### Crystals that contain nitrogen, with computed volume per atom, shear modulus, elastic constant C13 and density of states near the Fermi level

The following values of volume per atom, shear modulus, elastic constant C13 and density of states near the Fermi level were computed for 9 crystals that contain nitrogen. All calculations were performed with PBE in VASP 6.6.1.

```
crystal   structure  volume per atom (Å³)  shear modulus (GPa)  C13 (GPa)  DOS within 0.2 eV of the Fermi level (states/eV per atom)
TiMoN2        P-3m1                  9.90                214.4     169.99                                                        0.3
Zr2HfCN2       I4mm                 12.29                171.2     108.07                                                        0.3
TaN           P-62m                 11.55                182.0     163.17                                                        0.1
Hf3TiCN3       P4mm                 11.47                172.3     108.01                                                        0.3
TaVN         P4/nmm                 11.72                150.8     166.47                                                        0.5
ZrMoN2        P-3m1                 11.18                177.5     171.91                                                        0.3
ZrHfCN       P4/mmm                 12.35                182.1     107.15                                                        0.2
Y2PN         P4/mmm                 19.00                 77.8      44.20                                                        0.1
ScV2BrN2      P-6m2                 13.19                 67.2      83.09                                                        0.8
```

The highest elastic constant C13 in the table is found for ZrMoN2, at 171.91 GPa, and the lowest elastic constant C13 for Y2PN, at 44.20 GPa. On the whole, a higher elastic constant C13 is accompanied by a smaller volume per atom, though some exceptions occur. The trend does not hold for TaVN and Hf3TiCN3: although TaVN has the higher elastic constant C13 of the two (166.47 GPa against 108.01 GPa), its volume per atom of 11.72 Å³ is larger than the 11.47 Å³ of Hf3TiCN3. Since PBE usually gives slightly larger volumes than measured, the calculated densities are slightly too low.